Listed below are 8 crystals with the Heusler structure that contain gallium and their mean nearest-neighbour distance and minimum optical phonon frequency, each computed in the unnamed code with PBEsol.

| crystal | mean nearest-neighbour distance (Å) | min. optical phonon at Γ (cm⁻¹) |
|---|---|---|
| AlGaRu2 | 2.583 | 173.51 |
| LiGa2Ge | 2.826 | 98.49 |
| Ga2CoCu | 2.511 | 133.11 |
| ZrAlGa2 | 2.838 | 114.50 |
| AlGaNi2 | 2.482 | 159.91 |
| MnGaCo2 | 2.439 | 233.45 |
| MnGaNi2 | 2.473 | 168.63 |
| MnGaPt2 | 2.656 | 76.35 |

When the crystals are compared in pairs, the one with the higher minimum optical phonon frequency usually has the smaller mean nearest-neighbour distance. A counterexample is AlGaRu2, whose minimum optical phonon frequency (173.51 cm⁻¹) is higher than that of AlGaNi2 (159.91 cm⁻¹) but whose mean nearest-neighbour distance (2.583 Å) is larger than the value for AlGaNi2 (2.482 Å).